# Comparison of crystals of space group Fd-3m by mean nearest-neighbour distance and Young's modulus

All values below come from PBE calculations in the unnamed plane-wave code and give the mean nearest-neighbour distance and Young's modulus of 9 crystals of space group Fd-3m.

| crystal | mean nearest-neighbour distance (Å) | Young's modulus (GPa) |
|---|---|---|
| MnS2 | 2.340 | 57.34 |
| MnO2 | 1.919 | 166.99 |
| MnTe2 | 2.691 | 32.43 |
| Ti2C | 2.106 | 200.66 |
| TiNbN2 | 2.148 | 395.64 |
| CsSe2O6 | 2.022 | 195.70 |
| MnSe2 | 2.480 | 41.76 |
| La2Si2O7 | 1.975 | 235.76 |
| In3O4 | 2.227 | 97.56 |

Across the table, Young's moduli and mean nearest-neighbour distances mostly move in opposite directions. Not every pair follows the rule. The Young's modulus of TiNbN2 is higher than that of MnO2, 395.64 GPa against 166.99 GPa, yet its mean nearest-neighbour distance, 2.148 Å, is larger than that of MnO2, 1.919 Å. Of all entries, MnTe2 has the largest mean nearest-neighbour distance, 2.691 Å, and MnO2 the smallest, 1.919 Å.